**Point defects in crystals that contain antimony: calculated defect formation energy, maximum shift of a host atom and density of states near the Fermi level**

Here you find 6 point defects in crystals that contain antimony with their defect formation energy, maximum shift of a host atom and density of states near the Fermi level, each calculated with PBE in VASP.

| crystal | crystal structure | defect | defect formation energy (eV) | max. shift of a host atom (Å) | DOS within 0.4 eV of the Fermi level (states/eV per atom) |
|---|---|---|---|---|---|
| AlInSbN | P3m1 | Sb vacancy, cell of 35 atoms | 0.549 | 0.55 | 0.198 |
| BiSb3Te6 | Cm | Te vacancy (site 2 of 6), cell of 29 atoms | 1.202 | 0.47 | 0.161 |
| Hf2CuSb3 | P-4m2 | Hf vacancy, cell of 23 atoms | 2.334 | 0.23 | 0.548 |
| CaZn2Sb2 | P-3m1 | Ca vacancy, cell of 29 atoms | 2.757 | 0.10 | 0.213 |
| SrHfCu2Sb4 | P4mm | Sr vacancy, cell of 31 atoms | 2.860 | 0.09 | 0.435 |
| ScSb | rock salt | Sc vacancy, cell of 31 atoms | 1.562 | 0.04 | 0.300 |

The Hf vacancy in Hf2CuSb3 has the highest density of states near the Fermi level in the table, 0.548 states/eV per atom, and the Te vacancy in BiSb3Te6 has the lowest, 0.161 states/eV per atom. In general, a higher density of states near the Fermi level goes with a higher defect formation energy in this table. The Sb vacancy in AlInSbN and the Te vacancy in BiSb3Te6 go against the tendency. The density of states near the Fermi level of the Sb vacancy in AlInSbN is higher (0.198 states/eV per atom, compared with 0.161 states/eV per atom), and still its defect formation energy is lower: 0.549 eV compared with 1.202 eV.